**Ionisation energy and band gap for films with (010) faces**

This table lists ionisation energy and band gap for 9 films with (010) faces. All values were calculated with PBE0@PBE in GPAW. Geometries were taken from a PBEsol relaxation done beforehand.

| crystal | crystal structure | film | ionisation energy (eV) | band gap (eV) |
|---|---|---|---|---|
| OsSbSe(010) | P2_1/c | 12.6 Å | 5.34 | 0.97 |
| LaSbO4(010) | Pbcn | 12.9 Å | 6.89 | 5.17 |
| LiGaS2(010) | Pna2_1 | 7.9 Å | 7.51 | 4.79 |
| ZrO2(010) | Pnma | 6.8 Å | 7.31 | 6.08 |
| ZrS2(010) | P2_1/c | 12.7 Å | 4.95 | 2.39 |
| SiGeO4(010) | Pc | 5.1 Å | 10.05 | 6.94 |
| Ta2O5(010) | Cmmm | 19.5 Å | 7.21 | 3.44 |
| Zn2SeS(010) | Cm | 9.7 Å | 6.99 | 4.07 |
| Ga5InAs6(010) | Cm | 6.1 Å | 5.71 | 1.42 |

The band gap ranges from 0.97 eV for OsSbSe(010) to 6.94 eV for SiGeO4(010). The band gaps mostly follow the ionisation energies. A crystal with a higher ionisation energy usually has a larger band gap. Ta2O5(010) and LaSbO4(010) run against this tendency. The ionisation energy of Ta2O5(010) is higher, at 7.21 eV against 6.89 eV. Yet its band gap is smaller, at 3.44 eV against 5.17 eV. Compare ZrO2(010) with Ta2O5(010). Their ionisation energies nearly match, at 7.31 eV and 7.21 eV. Their band gaps do not, at 6.08 eV and 3.44 eV.